**Crystals of two elements: band gap and shortest interatomic distance**

This table covers band gap and shortest interatomic distance for 16 crystals of two elements. The numbers come from calculations. They were run in the unnamed code with PBE. The mean atomic mass comes straight from the chemical formula. It is not part of the calculations.

| crystal | band gap (eV) | mean atomic mass (u) | shortest distance (Å) |
|---|---|---|---|
| GeF4 (I-43m) | 5.7 | 29.7 | 1.714 |
| LaBr3 (ReO3 type) | 3.4 | 94.7 | 2.943 |
| MgO (P4_2/mnm) | 3.4 | 20.2 | 1.971 |
| Li2Se (antifluorite) | 3.0 | 31.0 | 2.601 |
| LaN (zinc blende) | 1.2 | 76.5 | 2.430 |
| GeSe (wurtzite) | 0.9 | 75.8 | 2.604 |
| InSb (wurtzite) | 0.0 | 118.3 | 2.870 |
| VBr3 (ReO3 type) | 0.0 | 72.7 | 2.543 |
| TiS (CsCl type) | 0.0 | 40.0 | 2.645 |
| NiO (CsCl type) | 0.0 | 37.3 | 2.262 |
| NiSb (NiAs type) | 0.0 | 90.2 | 2.576 |
| InAs (zinc blende) | 0.0 | 94.9 | 2.679 |
| MoP (CsCl type) | 0.0 | 63.5 | 2.601 |
| ZrC (rock salt) | 0.0 | 51.6 | 2.354 |
| HfSi2 (fluorite) | 0.0 | 78.2 | 2.711 |
| Co2Si (P4/nmm) | 0.0 | 48.7 | 2.250 |

Compare the mean atomic mass with the shortest interatomic distance. Crystals with a higher mean atomic mass mostly have a larger shortest interatomic distance too. This is a tendency, not a rule. An exception is LaN compared with TiS. Its mean atomic mass is higher: 76.5 u versus 40.0 u. Its shortest interatomic distance is smaller: 2.430 Å versus 2.645 Å.

ZrC and Li2Se likewise go against the tendency. The mean atomic mass of ZrC is 51.6 u, and that of Li2Se is 31.0 u. The higher mean atomic mass belongs to ZrC. Even so, ZrC has the smaller shortest interatomic distance. Its value is 2.354 Å, compared with 2.601 Å for Li2Se. Among these crystals, LaBr3 has the largest shortest interatomic distance. GeF4 has the smallest one.

PBE tends to underestimate band gaps. Measured values are usually larger.